Below are 10 crystals that contain aluminium with their minimum direct gap and effective hole mass, each calculated with vdW-DF-C09 using SIESTA. The geometries rest on a prior relaxation with PBEsol, a different method from the one used for the values.

<table>
<tr><th>crystal</th><th>structure</th><th>minimum direct gap (eV)</th><th>hole mass (mₑ)</th></tr>
<tr><td>Al2Ga3Sb5</td><td>Imm2</td><td>0.6</td><td>0.087</td></tr>
<tr><td>AlBP2</td><td>P-4m2</td><td>0.7</td><td>0.322</td></tr>
<tr><td>Al2GaIn3N6</td><td>P3m1</td><td>0.7</td><td>0.335</td></tr>
<tr><td>AlIn3As2P2</td><td>Cm</td><td>0.7</td><td>0.126</td></tr>
<tr><td>ScAl3In2N6</td><td>P3m1</td><td>0.9</td><td>0.589</td></tr>
<tr><td>GaAlP2</td><td>P-4m2</td><td>1.6</td><td>0.277</td></tr>
<tr><td>AlInP2</td><td>P-4m2</td><td>1.8</td><td>0.253</td></tr>
<tr><td>Y2ScAl3N6</td><td>P3m1</td><td>2.5</td><td>3.103</td></tr>
<tr><td>Ga3AlN4</td><td>Pm</td><td>2.5</td><td>0.490</td></tr>
<tr><td>Li4TaAlO6</td><td>Amm2</td><td>3.6</td><td>2.012</td></tr>
</table>

Of all entries, Li4TaAlO6 has the largest minimum direct gap (3.6 eV) and Al2Ga3Sb5 the smallest minimum direct gap (0.6 eV). As a rule, the minimum direct gap is larger where the effective hole mass is larger, with some exceptions. Compared with AlInP2, Al2GaIn3N6 has a larger effective hole mass (0.335 mₑ against 0.253 mₑ) and still a minimum direct gap that is smaller (0.7 eV against 1.8 eV). The mean minimum direct gap is 1.0 eV for the 4 crystals that contain indium and 1.9 eV for all other entries.